Crystals that contain scandium compared by density and mean nearest-neighbour distance

The values in the following table, the density and mean nearest-neighbour distance of 7 crystals that contain scandium, were obtained from MACE-MPA-0+D3(BJ) calculations in MACE. Only the mean atomic mass is not a calculated result. It is obtained from the formula.

| crystal | mean atomic mass (u) | density (g/cm³) | mean nearest-neighbour distance (Å) |
|---|---|---|---|
| LaScO3 (C2/m) | 46.4 | 5.3 | 2.1198 |
| ScAlInN3 (Imm2) | 38.1 | 5.9 | 2.1187 |
| Sc4ZrHfO10 (Amm2) | 38.1 | 4.6 | 2.0474 |
| Sc5GaN6 (P4/mmm) | 31.5 | 4.8 | 2.1799 |
| ScN (zinc blende) | 29.5 | 3.4 | 2.1070 |
| Sc2TiSiO7 (Cm) | 25.3 | 3.4 | 1.7829 |
| ScAlN2 (R-3m) | 25.0 | 4.3 | 2.1082 |

The mean nearest-neighbour distance ranges from 1.7829 Å for Sc2TiSiO7 up to 2.1799 Å for Sc5GaN6. Crystals with a higher density tend to have a larger mean nearest-neighbour distance as well. ScAlInN3 and Sc5GaN6 provide a counterexample. The density of ScAlInN3 is higher (5.9 g/cm³ against 4.8 g/cm³), but the mean nearest-neighbour distance of ScAlInN3 is smaller (2.1187 Å against 2.1799 Å).